Calculated formation energy, Young's modulus and band gap of crystals that contain oxygen

We calculated the formation energy, Young's modulus and band gap of 12 crystals that contain oxygen with PBE+D3(BJ), using SIESTA 5.4.2, and list them in the following table.

| crystal | structure | formation energy (eV/atom) | Young's modulus (GPa) | band gap (eV) |
|---|---|---|---|---|
| Mg3GeO4 | Cmmm | -2.285 | 219.80 | 1.797 |
| MgZnO2 | R-3m | -2.202 | 215.67 | 2.609 |
| Ba2InSbO6 | P4/mmm | -2.142 | 190.26 | 0.000 |
| BaNaSrClO6 | F-43m | -1.559 | 153.42 | 0.710 |
| Ba2NaClO6 | Fm-3m | -1.559 | 146.19 | 0.580 |
| Sr2InSbO6 | P4/mmm | -2.091 | 146.14 | 0.000 |
| MgZnO2 | I-42d | -2.056 | 113.01 | 2.102 |
| MgZnO2 | P3m1 | -2.123 | 111.95 | 1.893 |
| MgZn6O7 | Imm2 | -1.629 | 104.54 | 1.103 |
| MgZn3Cd2O6 | C2 | -1.533 | 76.24 | 0.671 |
| MgGeO2 | P2_1/m | -1.833 | 70.09 | 2.023 |
| ZnSn3O4 | Pmm2 | -1.244 | 37.19 | 0.683 |

The Young's modulus is usually lower where the formation energy is higher. BaNaSrClO6 runs against this trend: its formation energy is higher than that of MgZnO2 (P3m1) (-1.559 eV/atom against -2.123 eV/atom), yet its Young's modulus is higher (153.42 GPa against 111.95 GPa).

ZnSn3O4 sits at the bottom of the Young's modulus range with 37.19 GPa, and Mg3GeO4 at the top with 219.80 GPa. BaNaSrClO6 and MgZn3Cd2O6 nearly match in formation energy (-1.559 eV/atom, -1.533 eV/atom) but not in Young's modulus (153.42 GPa, 76.24 GPa).